Calculated maximum shift of a host atom and outward shift of the neighbours for aluminium vacancies in crystals that contain nitrogen

What follows is a table of 10 aluminium vacancies in crystals that contain nitrogen. The maximum shift of a host atom and outward shift of the neighbours in it were calculated at the PET-OMat-S+D3(BJ) level with UPET.

```
crystal     crystal structure                                      defect  max. shift of a host atom (Å)  mean outward shift of neighbours (Å)
GaAlN2                   R-3m                Al vacancy, cell of 51 atoms                           0.14                                 0.141
Al5InN6                    Cm  Al vacancy (site 4 of 5), cell of 35 atoms                           0.30                                 0.203
Sc2AlInN4                R-3m                Al vacancy, cell of 31 atoms                           0.12                                 0.118
Al2InN3                Cmc2_1  Al vacancy (site 1 of 2), cell of 23 atoms                           0.24                                 0.225
Al4GaInN6                  Cm  Al vacancy (site 2 of 4), cell of 35 atoms                           0.28                                 0.197
GaAl3N4                 P-43m                Al vacancy, cell of 31 atoms                           0.19                                 0.186
Al3GaP2N2                  Pm  Al vacancy (site 3 of 3), cell of 31 atoms                           0.41                                 0.413
Ga3AlN4                    Cm  Al vacancy (site 1 of 2), cell of 31 atoms                           0.27                                 0.234
Al3Ga2InN6                 Cm  Al vacancy (site 2 of 3), cell of 35 atoms                           0.32                                 0.213
InAlN2                   P3m1                Al vacancy, cell of 35 atoms                           0.41                                 0.293
```

On the whole, maximum shift of a host atom and outward shift of the neighbours rise together here. Where the maximum shift of a host atom is larger, the outward shift of the neighbours is usually larger as well. For the Al vacancy in Al5InN6 and the Al vacancy in Al2InN3, the maximum shift of a host atom is 0.30 Å and 0.24 Å, and the outward shift of the neighbours is 0.203 Å and 0.225 Å. Here the crystal with the larger maximum shift of a host atom has the smaller outward shift of the neighbours, against the tendency. Another exception: the Al vacancy in Al3Ga2InN6 has a larger maximum shift of a host atom than the Al vacancy in Ga3AlN4 (0.32 Å against 0.27 Å), but its outward shift of the neighbours is smaller, 0.213 Å compared with 0.234 Å.